Crystals of four elements: maximum zone-centre phonon frequency without LO shift, Debye temperature and volume per atom

The table covers 13 crystals of four elements. Their maximum zone-centre phonon frequency without LO shift, Debye temperature and volume per atom were obtained from calculations with MACE-MPA-0 in MACE 0.3.16.

| crystal | max. phonon at Γ, no LO shift (cm⁻¹) | elastic Debye temperature (K) | volume per atom (Å³) |
|---|---|---|---|
| HfNb2VN4 (Pmm2) | 573.66 | 573.5 | 10.505 |
| ZrTi2NbN4 (R3m) | 538.88 | 664.8 | 10.574 |
| Ta2W2C3N (Fmm2) | 597.25 | 499.4 | 10.741 |
| Hf3VCN3 (Amm2) | 574.71 | 512.4 | 11.198 |
| Sc2GaInO6 (P-3m1) | 587.64 | 422.5 | 12.592 |
| Ti2TaNbCo8 (R3m) | 355.54 | 403.0 | 12.613 |
| Sr2HfTiO6 (P4/mmm) | 776.82 | 562.5 | 13.275 |
| Y6ScGaN8 (P2/m) | 568.10 | 531.4 | 13.833 |
| ScTaGe2O6 (Amm2) | 668.37 | 326.5 | 13.878 |
| NiCu4PdSn2 (Pmm2) | 198.73 | 280.9 | 14.446 |
| InNiAuSn (P3m1) | 195.85 | 213.4 | 20.356 |
| KLiTa2S6 (Cmmm) | 412.72 | 333.7 | 21.779 |
| Zn4Hg4Se3S5 (Cm) | 284.63 | 203.8 | 24.775 |

The highest Debye temperature belongs to ZrTi2NbN4 and the lowest Debye temperature to Zn4Hg4Se3S5. Volume per atom and Debye temperature mostly move in opposite directions in this set. Sr2HfTiO6 has a larger volume per atom than Ta2W2C3N, 13.275 Å³ against 10.741 Å³, but a higher Debye temperature, 562.5 K against 499.4 K. This runs against the trend. For Y6ScGaN8 and ScTaGe2O6 the volume per atom nearly matches (13.833 Å³, 13.878 Å³), while the Debye temperature clearly does not (531.4 K, 326.5 K).